The table lists 9 crystals of three elements together with their formation energy, minimum optical phonon frequency and effective hole mass, calculated with r2SCAN in the unnamed code.

| crystal | structure | formation energy (eV/atom) | min. optical phonon at Γ (cm⁻¹) | hole mass (mₑ) |
|---|---|---|---|---|
| K4BrCl3 | R-3m | -2.195 | 52.71 | 2.291 |
| LuAlO3 | R32 | -3.410 | 141.40 | 1.654 |
| AgBiO2 | R-3m | -0.654 | 13.19 | 1.497 |
| KInS2 | I4/mcm | -1.159 | 76.32 | 1.029 |
| Ba5SeS4 | C2/m | -2.433 | 59.86 | 0.628 |
| ScGa5N6 | P3m1 | -0.820 | 60.89 | 0.587 |
| YSc4N5 | I4/m | -2.106 | 194.49 | 0.361 |
| Al4Sb3As | R3m | -0.328 | 46.26 | 0.218 |
| Al5InSb6 | P31m | -0.257 | 46.68 | 0.216 |

The highest formation energy in the table belongs to Al5InSb6, with -0.257 eV/atom, and the lowest to LuAlO3, with -3.410 eV/atom. Crystals with a higher formation energy tend to have a smaller effective hole mass. Of AgBiO2 and YSc4N5, it is AgBiO2 that has the higher formation energy (-0.654 eV/atom, against -2.106 eV/atom for YSc4N5). Its effective hole mass, however, is larger: 1.497 mₑ against 0.361 mₑ.